## Table of elastic constant C12, band gap and Young's modulus for crystals of four elements

The table lists elastic constant C12, band gap and Young's modulus for 8 crystals of four elements, all calculated with rVV10 in the unnamed code. Some of the crystals considered exist only on paper, and calculations of this kind do not show which of them can be made.

```
crystal	C12 (GPa)	band gap (eV)	Young's modulus (GPa)
ZrWTe2S2 (P-6m2)	70	0.000	30
NiIClO8 (R3)	19	0.970	42
Sc3GeSbSe7 (P3m1)	27	0.844	52
CaAlSiH (P3m1)	47	0.497	93
WSnSe2S2 (P3m1)	33	0.000	59
SrAlSiH (P3m1)	38	0.727	96
BaAlSiH (P3m1)	29	0.783	91
InGe2SbS5 (P3m1)	45	0.769	50
```

Of the crystals listed, ZrWTe2S2 had the highest elastic constant C12, 70 GPa, and NiIClO8 the lowest elastic constant C12, 19 GPa. A tendency showed between band gap and elastic constant C12: as one rose, the other mostly fell.

The comparison of InGe2SbS5 with WSnSe2S2 ran the other way. With 0.769 eV against 0.000 eV, InGe2SbS5 had the larger band gap, yet its elastic constant C12 of 45 GPa was higher than the 33 GPa of WSnSe2S2. Of the crystals listed, 3 contain sulfur. Their mean elastic constant C12 was 49 GPa, that of the others 32 GPa.